## Calculated elastic constant C11, refractive index and density of crystals that contain strontium

Calculated values of elastic constant C11, refractive index and density are given below for 14 crystals that contain strontium. All were obtained with PBEsol using VASP 6.6.1. Calculations of this kind do not show whether all of these crystals can be made. Some of them exist only on paper.

| crystal | structure | C11 (GPa) | long-wavelength refractive index | density (g/cm³) |
|---|---|---|---|---|
| SrSn2PbO6 | P4/mmm | 299 | 2.27 | 7.7 |
| Sr2ZrHfO6 | P4/m | 254 | 2.14 | 6.6 |
| Sr2ZrSnO6 | Fm-3m | 319 | 2.08 | 5.8 |
| BaSrTi2O6 | Fm-3m | 330 | 2.56 | 5.6 |
| Sr2VAlO6 | Fm-3m | 312 | 2.51 | 5.3 |
| SrSe2 | I4/mcm | 73 | 2.76 | 5.1 |
| Sr3SeO2 | P-3m1 | 119 | 2.20 | 5.0 |
| Sr6SnO8 | Fm-3m | 174 | 1.91 | 5.0 |
| SrAs2O6 | P-31m | 277 | 1.88 | 4.9 |
| Sr2BIN2 | R-3m | 80 | 2.01 | 4.1 |
| Sr3SeS2 | P-3m1 | 91 | 2.25 | 4.1 |
| SrS | rock salt | 123 | 2.21 | 3.7 |
| SrS2 | I4/mcm | 88 | 2.40 | 3.6 |
| KSrCO3F | P-6m2 | 87 | 1.54 | 3.1 |

Where the density is higher, the elastic constant C11 is, as a rule, higher too. This tendency is not followed by SrSe2 and SrS. Although SrSe2 has the higher density (5.1 g/cm³ against 3.7 g/cm³), its elastic constant C11 is lower (73 GPa against 123 GPa). The elastic constant C11 ranges from 73 GPa for SrSe2 to 330 GPa for BaSrTi2O6.